**Crystals that contain aluminium, with calculated maximum zone-centre phonon frequency without LO shift, formation energy, volume per atom and minimum optical phonon frequency**

The table below lists the maximum zone-centre phonon frequency without LO shift, formation energy, volume per atom and minimum optical phonon frequency of 9 crystals that contain aluminium, all calculated with PET-OMat-S in UPET 0.3.1.

| crystal | structure | max. phonon at Γ, no LO shift (cm⁻¹) | formation energy (eV/atom) | volume per atom (Å³) | min. optical phonon at Γ (cm⁻¹) |
|---|---|---|---|---|---|
| Sc2AlGa2N5 | I4mm | 742.51 | -0.9982 | 10.332 | -115.37 |
| Nb3AlCN3 | Pmm2 | 632.21 | -0.7911 | 10.665 | -94.16 |
| Al6Ni2CuPt3 | Cmmm | 382.44 | -0.7276 | 13.690 | 73.29 |
| Hf3Ti3Al6C10 | P-3m1 | 840.74 | -0.5635 | 11.396 | 54.85 |
| Al8CoNi5Cu2 | Cmmm | 352.68 | -0.5371 | 12.230 | 67.58 |
| Al3B2P5 | R3m | 706.28 | -0.2738 | 17.150 | 76.70 |
| AlRu3 | Immm | 390.07 | -0.1354 | 13.746 | 17.57 |
| Al2Mo | P4/mmm | 379.22 | -0.0676 | 19.139 | 156.46 |
| Al7Sn | P4/mmm | 283.35 | 0.0727 | 18.132 | 76.25 |

Among the crystals listed, Al2Mo has the largest volume per atom, at 19.139 Å³, while Sc2AlGa2N5 has the smallest, at 10.332 Å³. Crystals with a higher formation energy tend to have a larger volume per atom as well, although the trend is not without exceptions. A case that does not fit is the comparison of Hf3Ti3Al6C10 (formation energy -0.5635 eV/atom, volume per atom 11.396 Å³) with Al6Ni2CuPt3 (formation energy -0.7276 eV/atom, volume per atom 13.690 Å³), where the higher formation energy is accompanied by a smaller volume per atom. Negative entries in the phonon frequency table should be read as imaginary frequencies, and they indicate that the structure is not stable in this form.